**Table of band gaps for crystals of space group P-43m**

Listed below are the band gaps of 15 crystals of space group P-43m. The numbers come from calculations with r2SCANh as the method and VASP as the code. Structural relaxation was not part of these runs. It had been done before, with PBE. No calculation enters the mean atomic mass, which follows from the composition given by each formula.

| crystal | mean atomic mass (u) | band gap (eV) |
|---|---|---|
| Hg4Te3Se | 158 | 0.30 |
| In4As3P | 89 | 0.53 |
| Y4Sb2Se3 | 93 | 0.59 |
| Ga4SbAs3 | 78 | 0.61 |
| AlIn3Sb4 | 107 | 0.75 |
| GaIn3N4 | 59 | 0.78 |
| Si7Sn | 39 | 0.81 |
| AlIn3As4 | 84 | 0.97 |
| Si7Ge | 34 | 1.04 |
| In4AsP3 | 78 | 1.06 |
| Y3GaN4 | 49 | 1.46 |
| Al4SbAs3 | 57 | 1.57 |
| AlIn3P4 | 62 | 2.07 |
| Sc3GaN4 | 33 | 3.12 |
| GaAl3N4 | 26 | 4.63 |

The largest band gap in this set belongs to GaAl3N4 (4.63 eV) and the smallest to Hg4Te3Se (0.30 eV). As a rule, where the mean atomic mass is higher, the band gap is smaller. Compare AlIn3P4 with Si7Sn: although AlIn3P4 has the higher mean atomic mass, 62 u as opposed to 39 u, its band gap (2.07 eV) is larger than that of Si7Sn (0.81 eV). A further exception is Al4SbAs3: its mean atomic mass of 57 u is higher than that of Si7Ge (34 u), yet its band gap of 1.57 eV is larger than that of Si7Ge, which is 1.04 eV. If only the 4 crystals that contain nitrogen are taken, the mean band gap is 2.50 eV. For the crystals that remain it is 0.94 eV.